## Band gaps of crystals that contain oxygen

For 13 crystals that contain oxygen, we calculate the band gaps with RPBE, running the calculations in GPAW, and collect the results in the table below. Before these calculations, PBE relaxes the crystal structures. The mean atomic mass is simple arithmetic on the formula, not an output of the calculations.

```
crystal,mean atomic mass (u),band gap (eV)
SiO2 (Cc),20.03,6.4
HfSiO4 (F-43m),45.10,4.8
ZrHfO4 (Pmmn),55.62,4.3
Ba3TiO5 (I4/mcm),59.98,2.9
BiNO4 (I4_1/amd),47.83,2.6
Li2TaNbO6 (Fm-3m),38.37,2.0
ZnCdSn4O6 (Cm),62.39,1.1
MgZn3O4 (Pm-3m),35.56,1.0
Zn2SeO (Cmmm),56.43,0.3
WMoO6 (P4/mmm),46.97,0.2
Te2SO9 (Cmmm),35.94,0.0
CoSnO2 (Pmmm),52.41,0.0
La2AlRuO6 (P4/mmm),50.19,0.0
```

Compare ZrHfO4 and Zn2SeO: almost equal in mean atomic mass (55.62 u and 56.43 u), they part ways in band gap (4.3 eV and 0.3 eV). The mean atomic mass and the band gap show no clear relation in this table. Whether every one of these crystals can be made is a question such calculations leave open. Some exist only on paper.